## The maximum zone-centre phonon frequency without LO shift, density and minimum optical phonon frequency of crystals of space group R-3m that contain oxygen

Each of the 9 crystals of space group R-3m that contain oxygen in the table has its maximum zone-centre phonon frequency without LO shift, density and minimum optical phonon frequency from a calculation with PBE, run in GPAW.

| crystal | max. phonon at Γ, no LO shift (cm⁻¹) | density (g/cm³) | min. optical phonon at Γ (cm⁻¹) |
|---|---|---|---|
| LiAlO2 | 706.2 | 3.266 | 243 |
| LiCoO2 | 570.2 | 4.894 | 233 |
| NaRuO2 | 482.0 | 5.847 | 171 |
| LiRhO2 | 486.1 | 5.985 | 131 |
| InCuO2 | 630.5 | 6.147 | 120 |
| CuRhO2 | 654.1 | 6.731 | 129 |
| InAgO2 | 571.6 | 6.921 | 81 |
| RbLuO2 | 471.2 | 7.246 | 66 |
| LuTlO2 | 462.3 | 10.279 | 21 |

- Of all entries, LuTlO2 shows the highest density and LiAlO2 the lowest density.
- There is a tendency for the density to be lower in crystals whose minimum optical phonon frequency is higher.
- CuRhO2 and InCuO2 go against the tendency. With 129 cm⁻¹ against 120 cm⁻¹, the minimum optical phonon frequency of CuRhO2 is higher, while its density, 6.731 g/cm³, is higher than that of InCuO2, 6.147 g/cm³.
- For the density, the mean is 4.715 g/cm³ over the 3 crystals that contain lithium and 7.195 g/cm³ over all others.